A table of volume per atom and density for crystals with the rutile structure that contain oxygen

Below you will find 6 crystals with the rutile structure that contain oxygen, together with their volume per atom and density. These numbers were calculated using VASP 6.6.1 and SCAN+rVV10. Unlike the other columns, the mean atomic mass is simply worked out from the formula of each crystal.

\begin{tabular}{lrrr}
\hline
crystal & volume per atom (Å³) & density (g/cm³) & mean atomic mass (u) \\
\hline
TiO2 & 10.365 & 4.27 & 26.62 \\
RuO2 & 10.330 & 7.13 & 44.36 \\
PbO2 & 14.013 & 9.45 & 79.73 \\
HfO2 & 12.229 & 9.53 & 70.16 \\
WO2 & 10.959 & 10.90 & 71.95 \\
IrO2 & 10.558 & 11.76 & 74.74 \\
\hline
\end{tabular}

The highest density in this table is that of IrO2, 11.76 g/cm³, while the lowest is that of TiO2, 4.27 g/cm³. As a rule, crystals with a higher density also have a higher mean atomic mass, though there are exceptions. Compare WO2 with PbO2. Although WO2 has the higher density of the two (10.90 g/cm³ and 9.45 g/cm³), its mean atomic mass of 71.95 u is lower than the 79.73 u of PbO2. The volume per atom explains this result. For PbO2 it is 14.013 Å³, and for WO2 it is 10.959 Å³. As density is mean atomic mass divided by volume per atom, the roomier packing of PbO2 makes it the less dense crystal, despite its heavier atoms.